The table below lists the work function and density of states near the Fermi level of 16 films with (11-20) faces, calculated with PBEsol in Quantum ESPRESSO. Structural relaxation had been done earlier, with PBE.

| crystal | crystal structure | film | work function (eV) | DOS within 0.2 eV of the Fermi level (states/eV per atom) |
|---|---|---|---|---|
| CoNiSi3Ge(11-20) | – | 8 Å, Co at the surface | 4.935 | 0.43 |
| CoNi2PtSi6Ge2(11-20) | – | 8 Å, Pt at the surface | 4.780 | 0.20 |
| MoP(11-20) | WC type | 4.9 Å | 4.773 | 0.40 |
| PtSb(11-20) | NiAs type | 10.6 Å | 4.708 | 0.54 |
| Ni(11-20) | hcp | 7.5 Å | 4.574 | 1.84 |
| WN(11-20) | WC type | 8.6 Å | 4.565 | 0.54 |
| CdAg2Au3(11-20) | – | 9 Å, Cd at the surface | 4.343 | 0.33 |
| ZrTe(11-20) | WC type | 3.8 Å | 4.253 | 1.44 |
| FeCo(11-20) | WC type | 7.5 Å | 4.169 | 0.95 |
| Al(11-20) | hcp | 9.9 Å | 4.109 | 0.51 |
| LiAg2Au3(11-20) | – | 9 Å, Li at the surface | 3.929 | 0.33 |
| ZrHfN2(11-20) | P-6m2 | 9.5 Å | 3.875 | 0.51 |
| TiCu(11-20) | WC type | 4.1 Å | 3.705 | 1.35 |
| TiNbC(11-20) | P3m1 | 7.7 Å | 3.349 | 0.84 |
| Zr(11-20) | hcp | 9.7 Å | 3.182 | 1.13 |
| Li2Zn(11-20) | R3m | 10.0 Å | 2.836 | 0.39 |

No clear connection between the density of states near the Fermi level and the work function can be seen among these crystals. Ni(11-20) shows the highest density of states near the Fermi level in the table (1.84 states/eV per atom), while the lowest belongs to CoNi2PtSi6Ge2(11-20) (0.20 states/eV per atom).